The table lists ionisation energy and band gap for 7 films with (10-10) faces. All values are calculated with PBEsol in GPAW 26.7.0. Before these calculations, all structures were relaxed with PBE.

| crystal | crystal structure | film | ionisation energy (eV) | band gap (eV) |
|---|---|---|---|---|
| ZnS(10-10) | – | 13 Å, S at the surface | 6.10 | 2.09 |
| MgTe(10-10) | wurtzite | 8.0 Å | 5.97 | 2.43 |
| CsTlI2(10-10) | P-3m1 | 13.5 Å | 5.57 | 2.82 |
| InP(10-10) | wurtzite | 3.6 Å | 5.33 | 1.84 |
| GaAs(10-10) | wurtzite | 17.5 Å | 4.90 | 0.59 |
| LiMgP(10-10) | P-62m | 22.7 Å | 3.88 | 0.26 |
| Sc2InN3(10-10) | P-3m1 | 11.3 Å | 3.79 | 0.35 |

Band gap is largest for CsTlI2(10-10) (2.82 eV) and smallest for LiMgP(10-10) (0.26 eV). Mostly, a crystal with a higher ionisation energy also has a larger band gap. Against the trend, ZnS(10-10) has a higher ionisation energy than CsTlI2(10-10), 6.10 eV against 5.57 eV, while its band gap of 2.09 eV is smaller than the 2.82 eV of CsTlI2(10-10).